For 9 crystals that contain iron, the net spin moment per atom and degree of spin polarisation near the Fermi level given below were calculated with r2SCAN using the unnamed plane-wave code. Each crystal structure had been relaxed with PBE beforehand. Only the mean atomic mass is taken from the formula. The other values are calculated.

```json
[
  {"crystal": "FeNiW6 (Pm-3)", "mean atomic mass (u)": 152.20, "net moment per atom (μB)": 0.38, "degree of spin polarisation (%)": 2.05},
  {"crystal": "Cr6FeNi (Pm-3)", "mean atomic mass (u)": 53.31, "net moment per atom (μB)": 0.48, "degree of spin polarisation (%)": 6.27},
  {"crystal": "FeAu4 (R-3m)", "mean atomic mass (u)": 168.75, "net moment per atom (μB)": 0.64, "degree of spin polarisation (%)": 50.22},
  {"crystal": "Cr2FeAuO4 (C2/m)", "mean atomic mass (u)": 52.60, "net moment per atom (μB)": 1.13, "degree of spin polarisation (%)": 47.42},
  {"crystal": "Fe2Co2Ni3Pt (P4mm)", "mean atomic mass (u)": 75.09, "net moment per atom (μB)": 1.51, "degree of spin polarisation (%)": 50.08},
  {"crystal": "Fe3Ni4 (C2/m)", "mean atomic mass (u)": 57.47, "net moment per atom (μB)": 1.64, "degree of spin polarisation (%)": 62.94},
  {"crystal": "Fe2CoNi (Imm2)", "mean atomic mass (u)": 57.33, "net moment per atom (μB)": 1.99, "degree of spin polarisation (%)": 68.94},
  {"crystal": "Fe7CoN2 (P4/mmm)", "mean atomic mass (u)": 47.79, "net moment per atom (μB)": 2.07, "degree of spin polarisation (%)": 74.28},
  {"crystal": "Fe2Co5 (C2/m)", "mean atomic mass (u)": 58.05, "net moment per atom (μB)": 2.08, "degree of spin polarisation (%)": 59.09}
]
```

Crystals with a higher degree of spin polarisation near the Fermi level mostly have a larger net spin moment per atom as well. For Fe2CoNi and Fe2Co5, the degree of spin polarisation near the Fermi level is 68.94 % and 59.09 %, and the net spin moment per atom is 1.99 μB and 2.08 μB. Here the crystal with the higher degree of spin polarisation near the Fermi level has the smaller net spin moment per atom, against the tendency.